The data set covers 7 crystals that contain sulfur. For each of them the transverse speed of sound, elastic constant C12 and Poisson's ratio were calculated in UPET with PET-OMat-S, and the results are listed in the table.

\begin{tabular}{lrrrr}
\hline
crystal & structure & transverse speed of sound (km/s) & C12 (GPa) & Poisson's ratio \\
\hline
Ge3SeS2 & P-3m1 & 2.675 & 28 & 0.2536 \\
GeSn2S3 & P-3m1 & 2.413 & 29 & 0.2853 \\
LiYS2 & R-3m & 2.897 & 32 & 0.2614 \\
NaLiTaNbS6 & R3 & 1.999 & 33 & 0.3162 \\
Cd4Hg2Se5S & P3m1 & 1.592 & 38 & 0.3476 \\
ZnCdSeS & P3m1 & 2.075 & 39 & 0.3247 \\
ZnHgS2 & P6\_3mc & 1.969 & 43 & 0.3246 \\
\hline
\end{tabular}

- Of all entries, ZnHgS2 has the highest elastic constant C12, at 43 GPa, while Ge3SeS2 has the lowest elastic constant C12, at 28 GPa.
- As a rule, though not without exceptions, the crystals whose elastic constant C12 is higher are also those whose Poisson's ratio is higher.
- An example that runs the other way is ZnHgS2, whose elastic constant C12 of 43 GPa is higher than the 38 GPa of Cd4Hg2Se5S, while its Poisson's ratio, 0.3246, is lower than the 0.3476 found for Cd4Hg2Se5S.